For 6 crystals of space group P2/m that contain sulfur, the density and lattice parameter b were computed with SIESTA using LDA. The values are collected in the table below.

| crystal | density (g/cm³) | b (Å) |
|---|---|---|
| PtSnTe2S2 | 7.4 | 3.915 |
| ZrHf3S8 | 5.9 | 3.562 |
| Ge8Se5S3 | 5.3 | 3.893 |
| ZrHfTi2S8 | 4.5 | 3.460 |
| ZrTiSn2S8 | 4.3 | 3.558 |
| TiSnS4 | 4.1 | 3.502 |

Broadly speaking, lattice parameter b and density move together: the crystals whose lattice parameter b is larger mostly show a higher density. A comparison of Ge8Se5S3 with ZrHf3S8 runs the other way. With 3.893 Å against 3.562 Å, the lattice parameter b of Ge8Se5S3 is larger, while its density, 5.3 g/cm³ against 5.9 g/cm³, is lower.

Between ZrHf3S8 and ZrTiSn2S8, the lattice parameter b hardly differs (3.562 Å compared with 3.558 Å), while the density differs markedly (5.9 g/cm³ compared with 4.3 g/cm³). The density ranges from 4.1 g/cm³ for TiSnS4 to 7.4 g/cm³ for PtSnTe2S2. Splitting the table, one finds a mean density of 4.3 g/cm³ among the 3 crystals that contain titanium and of 6.2 g/cm³ among the others. Calculated with LDA, volumes are usually slightly below the measured values and densities slightly above them.